### Crystals of space group Ima2: calculated volume per atom, band gap, density and formation energy

The table gives the volume per atom, band gap, density and formation energy of 9 crystals of space group Ima2, all of which I computed at the PBE level using Quantum ESPRESSO 7.5.

| crystal | volume per atom (Å³) | band gap (eV) | density (g/cm³) | formation energy (eV/atom) |
|---|---|---|---|---|
| K2Zn3P2Br2 | 28.3 | 2.2 | 3.24 | -0.75 |
| SiO2 | 18.4 | 5.6 | 1.81 | -2.80 |
| HfSiO4 | 25.6 | 4.5 | 2.92 | -3.00 |
| HfTaSi | 17.4 | 0.0 | 12.36 | -0.63 |
| TaWSi | 15.4 | 0.0 | 14.09 | -0.34 |
| K2Zn3P2Cl2 | 28.0 | 2.2 | 2.68 | -0.80 |
| Zn2SeS | 21.8 | 1.4 | 4.60 | -0.75 |
| GaInSb2 | 33.3 | 0.0 | 5.34 | -0.12 |
| K2Zn3P2I2 | 30.3 | 2.3 | 3.59 | -0.65 |

A larger band gap mostly goes along with a lower density in this set. Compare K2Zn3P2I2 and K2Zn3P2Cl2. The band gap of K2Zn3P2I2 is larger (2.3 eV against 2.2 eV), but its density is higher (3.59 g/cm³ against 2.68 g/cm³), contrary to the tendency. The series K2Zn3P2Cl2 2.68 g/cm³, K2Zn3P2Br2 3.24 g/cm³, K2Zn3P2I2 3.59 g/cm³ shows a steady rise in density from one member to the next.

I note that PBE typically underestimates band gaps relative to measurement.